This table collects calculated density, minimum direct gap and mean nearest-neighbour distance for 20 crystals that contain silicon. The method throughout is HSE06, and the program is VASP 6.6.1.

\begin{tabular}{lrrr}
\hline
crystal & density (g/cm³) & minimum direct gap (eV) & mean nearest-neighbour distance (Å) \\
\hline
TaIrSi (half-Heusler) & 12.98 & 2.3 & 2.5548 \\
La2MgSiO6 (R-3) & 6.45 & 5.8 & 1.9533 \\
CdCu2SiTe4 (Ama2) & 5.68 & 1.2 & 2.5889 \\
SrAu2SiS4 (I222) & 5.43 & 2.8 & 2.2999 \\
SiSn6O8 (F-43m) & 5.17 & 2.6 & 1.9371 \\
SiGe5N8 (Pm) & 5.01 & 4.2 & 1.7998 \\
CaAu2SiS4 (I222) & 4.98 & 3.1 & 2.2721 \\
SiGe2Sn (Pmm2) & 4.87 & 0.5 & 2.4923 \\
Si3Ge3N8 (R3) & 4.76 & 4.9 & 1.7578 \\
ZnSiAs2 (I-42d) & 4.68 & 1.8 & 2.3873 \\
SiSn (Pmma) & 4.55 & 0.3 & 2.5193 \\
Li2SiTe3 (Imm2) & 4.02 & 0.9 & 2.5654 \\
TiSiO4 (I-4m2) & 3.89 & 4.1 & 1.7913 \\
SiPbO4 (F-43m) & 3.48 & 3.1 & 1.6712 \\
SiC (zinc blende) & 3.24 & 5.8 & 1.8821 \\
Si3N4 (P31c) & 3.20 & 6.2 & 1.7241 \\
Si7Ge (Pmm2) & 2.75 & 1.3 & 2.3562 \\
SiO2 (P4\_12\_12) & 2.19 & 7.4 & 1.6090 \\
Mg2Si (antifluorite) & 2.01 & 2.6 & 2.7407 \\
SiC2N4 (Pn-3m) & 1.23 & 5.6 & 1.2670 \\
\hline
\end{tabular}

- As a rule, crystals with a larger mean nearest-neighbour distance have a smaller minimum direct gap, though the tendency is not strict.
- One exception is La2MgSiO6. Its mean nearest-neighbour distance is larger than that of SiPbO4 (1.9533 Å against 1.6712 Å), yet its minimum direct gap is larger (5.8 eV against 3.1 eV).
- The minimum direct gap ranges from 0.3 eV for SiSn to 7.4 eV for SiO2.